### Maximum atomic orbital moment and maximum atomic spin moment of point defects in crystals that contain oxygen

The table below lists the maximum atomic orbital moment and maximum atomic spin moment of 9 point defects in crystals that contain oxygen. All values were calculated with PBEsol+SOC in VASP 6.6.1. Structural relaxation preceded these calculations and was done with PBEsol.

| crystal | crystal structure | defect | max. orbital moment of an atom (μB) | max. spin moment of an atom (μB) |
|---|---|---|---|---|
| BaZrO3 | cubic perovskite | 4.17% P | 0.00 | 0.3 |
| VO2 | P4_2/mnm | 25% Co | 0.01 | 0.4 |
| Y2O3 | Ia-3 | Pd-doped, cell of 40 atoms | 0.13 | 0.6 |
| NiO | R-3m | Pb-doped, cell of 28 atoms | 0.13 | 1.3 |
| Mg2VO4 | spinel | Cl-doped, cell of 28 atoms | 0.05 | 1.6 |
| La2O3 | P-3m1 | V-doped, cell of 45 atoms | 0.00 | 1.7 |
| ZrO2 | P4_2/nmc | Ni-doped, cell of 24 atoms | 0.12 | 2.0 |
| MgZnO2 | I-42d | Mn-doped, +0.75% biaxial strain in the (001) plane, cell of 32 atoms | 0.00 | 4.3 |
| SrTiO3 | I4/mcm | Gd-doped, cell of 40 atoms | 0.09 | 6.5 |

There is no discernible relation between the maximum atomic spin moment and the maximum atomic orbital moment in these data.